Crystals that contain tin: bulk moduli

The table below lists the bulk moduli of 18 crystals that contain tin, calculated with MACE-MPA-0+D3(BJ) in MACE. The column of mean atomic masses is derived from the formulas and is independent of the calculations.

| crystal | mean atomic mass (u) | bulk modulus (GPa) |
|---|---|---|
| Si3SnO8 (P2/m) | 27.6 | 263.53 |
| SiGe2SnO8 (Cmm2) | 35.0 | 225.49 |
| SiGeSn2O8 (Cmmm) | 38.8 | 217.94 |
| SiGeSnN4 (Pm) | 39.4 | 121.51 |
| HfSiGeSnO8 (Pm) | 43.8 | 214.26 |
| HfTiSn2O8 (Imm2) | 49.3 | 195.83 |
| ZrHfSn2O8 (Cmm2) | 52.9 | 189.15 |
| SiSn3S8 (C2/m) | 53.4 | 43.58 |
| Ba2Zr3HfSn2O12 (Cm) | 57.8 | 143.09 |
| ZrSn3S8 (C2/m) | 58.7 | 46.43 |
| Sn2SeS3 (P3m1) | 68.8 | 37.82 |
| CaSn3SeS3 (P4/mmm) | 71.4 | 57.90 |
| Sr6GeSnO2 (Pmma) | 74.9 | 50.74 |
| CaSn3Se3S (Pm-3m) | 83.1 | 54.40 |
| CsSnBr2Cl (P4/mmm) | 89.4 | 20.94 |
| Mg2SnTe3 (Immm) | 91.7 | 46.02 |
| Pt2SnSe3S3 (Cm) | 93.6 | 51.46 |
| ZrPtSn (half-Heusler) | 135.0 | 148.54 |

No crystal here exceeds Si3SnO8 in bulk modulus, and none falls below CsSnBr2Cl, whose value of 20.94 GPa compares with 263.53 GPa for Si3SnO8. As a rule, though with exceptions, a crystal whose mean atomic mass is higher has a lower bulk modulus. Not every pair follows it, however. For ZrPtSn the mean atomic mass is 135.0 u and for SiSn3S8 it is 53.4 u, so ZrPtSn has the higher mean atomic mass, but its bulk modulus of 148.54 GPa is higher than the 43.58 GPa found for SiSn3S8. With a mean atomic mass of 52.9 u for ZrHfSn2O8 and 53.4 u for SiSn3S8, the two are close in this respect, whereas the bulk modulus is 189.15 GPa for ZrHfSn2O8 and 43.58 GPa for SiSn3S8.